# Density, formation energy and mean nearest-neighbour distance for a set of crystals that contain boron

Here are calculated values for 15 crystals that contain boron, covering density, formation energy and mean nearest-neighbour distance, obtained with MACE-MPA-0 using MACE 0.3.16. Unlike the other columns, the mean atomic mass is simply worked out from the formula.

```
crystal,structure,mean atomic mass (u),density (g/cm³),formation energy (eV/atom),mean nearest-neighbour distance (Å)
Al2B2Sb2AsP,R3m,53.12,4.3,-0.02,2.2077
LaAl2B,P6_222,50.92,4.5,-0.20,2.4267
AgBS2,I-42d,45.70,4.7,-0.23,2.1057
ScGa3B3,R3m,40.94,4.2,0.23,1.9226
BaSnB2O6,R-3,37.37,4.6,-2.56,1.5920
CoB,NiAs type,34.87,7.1,-0.26,1.9457
Sc2InBN4,I-4m2,33.95,5.0,-0.51,1.8730
CaGeBC,P4/nmm,33.88,3.8,0.14,1.9300
Fe3NiB4,Imm2,33.68,7.2,-0.32,1.9514
LaYB4C4,P4/m,31.91,4.9,-0.48,1.7748
ScGa2BN4,P3m1,31.41,4.8,-0.64,1.8267
ZnGeB4,Pmmm,30.21,5.1,0.45,2.0114
Al2FeB6,R-3m,19.41,3.9,0.00,1.9073
B4P3N,Pm-3m,18.77,3.3,0.86,2.1229
Al2BN3,Cm,17.80,3.3,-1.16,1.7114
```

On the whole, a higher formation energy goes along with a larger mean nearest-neighbour distance in this set. One pair that goes against the trend is ScGa3B3 and AgBS2. The formation energy is 0.23 eV/atom for ScGa3B3 and −0.23 eV/atom for AgBS2, while the mean nearest-neighbour distance is 1.9226 Å and 2.1057 Å, so the mean nearest-neighbour distance of ScGa3B3 is smaller despite its higher formation energy.

The same happens with ZnGeB4 and LaAl2B, where ZnGeB4 has a higher formation energy of 0.45 eV/atom against −0.20 eV/atom for LaAl2B and still ends up with a smaller mean nearest-neighbour distance, 2.0114 Å as opposed to 2.4267 Å. The mean nearest-neighbour distance is largest for LaAl2B, at 2.4267 Å, and smallest for BaSnB2O6, at 1.5920 Å.